For this table I ran the unnamed code with r2SCAN on 15 point defects in crystals that contain silicon and took their distance to the site's neighbours and density of states near the Fermi level from the output.

```
crystal,crystal structure,defect,mean distance to neighbours (Å),DOS within 0.4 eV of the Fermi level (states/eV per atom)
TiTaSi4,F222,"Zr-doped, cell of 36 atoms",2.89,0.3
NiPdSi2,Pmn2_1,"In-doped, cell of 32 atoms",2.66,0.3
TiPt3Si4,Pm,"Ge-doped, cell of 32 atoms",2.67,0.4
Hf3Si2,P4/mbm,"Ga-doped, cell of 30 atoms",2.76,0.6
BaSi2,CdI2 type,11.1% Na,3.30,0.3
Zr5Si3,P6_3/mcm,"Sn-doped, cell of 32 atoms",3.01,0.5
CaIrSi3,I4mm,"In-doped, cell of 25 atoms",2.77,0.3
LaPt3Si,P4mm,"Ge-doped, cell of 30 atoms",2.45,0.5
LaRhSi3,I4mm,20% Pd,2.45,0.3
Y5Si3,P6_3/mcm,"Ga-doped, cell of 32 atoms",3.22,0.6
Zr2SiGe,Pmn2_1,12.5% Ga,2.78,0.3
HfNi2Si2,I4/mmm,"Mn-doped, cell of 25 atoms",2.25,0.5
CoNiSi2,Pmn2_1,"25% Sb, −1.5% biaxial strain in the (100) plane",2.57,0.3
Si2Sn,C2/m,12.5% As,2.61,0.2
Pt8Si5Ge3,Cm,6.67% As,2.70,0.3
```

Density of states near the Fermi level and distance to the site's neighbours don't seem to be connected here in any obvious way. The distance to the site's neighbours ranges from 2.25 Å for Mn-doped HfNi2Si2 up to 3.30 Å for BaSi2 with 11.1% Na.